Using VASP with SCAN, I obtained minimum direct gaps for 10 crystals that contain yttrium. These are listed in the table. All structures used here had first been relaxed with PBEsol. Unlike the other values, the mean atomic mass follows from the formula alone.

| crystal | structure | minimum direct gap (eV) | mean atomic mass (u) |
|---|---|---|---|
| Y2Sc2AlN5 | R3m | 1.500 | 36 |
| YSc2N3 | I4/mmm | 0.641 | 37 |
| YSc3AlInN6 | Pmm2 | 1.219 | 37 |
| La3YAl4O12 | Im-3m | 3.929 | 40 |
| KYZr2O6 | P4/mmm | 3.554 | 41 |
| YNbO4 | P2_1/c | 2.608 | 41 |
| YSc3In3N7 | R3m | 1.703 | 48 |
| Y2ScInN4 | P4mm | 0.815 | 49 |
| YTaO4 | P-4m2 | 3.247 | 56 |
| YTlGe2N4 | I-4 | 1.247 | 62 |

The largest minimum direct gap in the table belongs to La3YAl4O12 (3.929 eV), the smallest to YSc2N3 (0.641 eV). The minimum direct gap and the mean atomic mass do not appear to be related in any clear way here. Averaged over the 4 crystals that contain oxygen, the minimum direct gap is 3.334 eV, against 1.188 eV for the remaining ones.